Using r2SCAN within VASP, we calculated the density and mean nearest-neighbour distance of 11 crystals of four elements. The results are collected in the table. The mean atomic mass listed in the table is derived from the composition rather than from the calculations.

\begin{tabular}{lrrrr}
\hline
crystal & structure & density (g/cm³) & mean atomic mass (u) & mean nearest-neighbour distance (Å) \\
\hline
Al2In2As3P & Pmm2 & 4.514 & 67 & 2.475 \\
CaCd2C3N6 & C2/m & 3.896 & 32 & 1.523 \\
ZrHfTa2O8 & Pm & 9.512 & 63 & 2.068 \\
AlAg2BS4 & I-4 & 4.262 & 48 & 2.135 \\
VW2Si3Ge3 & I4mm & 9.501 & 80 & 2.591 \\
Zn4Te2SeS & P-42m & 5.282 & 78 & 2.460 \\
MnZnSb2O7 & C2 & 5.040 & 43 & 1.930 \\
Sc4Sb2AsP & P2/m & 4.894 & 66 & 2.767 \\
Ga4GeSb2Te & Fmm2 & 5.410 & 90 & 2.537 \\
HfTiSi2O8 & P3 & 2.680 & 34 & 1.659 \\
Lu2GaInSe6 & P-3m1 & 5.974 & 101 & 2.731 \\
\hline
\end{tabular}

In general, the mean atomic mass is higher where the mean nearest-neighbour distance is larger, although the relation is not strict. This tendency is not without exceptions. Although Sc4Sb2AsP has the larger mean nearest-neighbour distance (2.767 Å against 2.537 Å for Ga4GeSb2Te), its mean atomic mass of 66 u is lower than that of Ga4GeSb2Te, 90 u. The largest mean nearest-neighbour distance in the table, 2.767 Å, belongs to Sc4Sb2AsP, and the smallest, 1.523 Å, to CaCd2C3N6.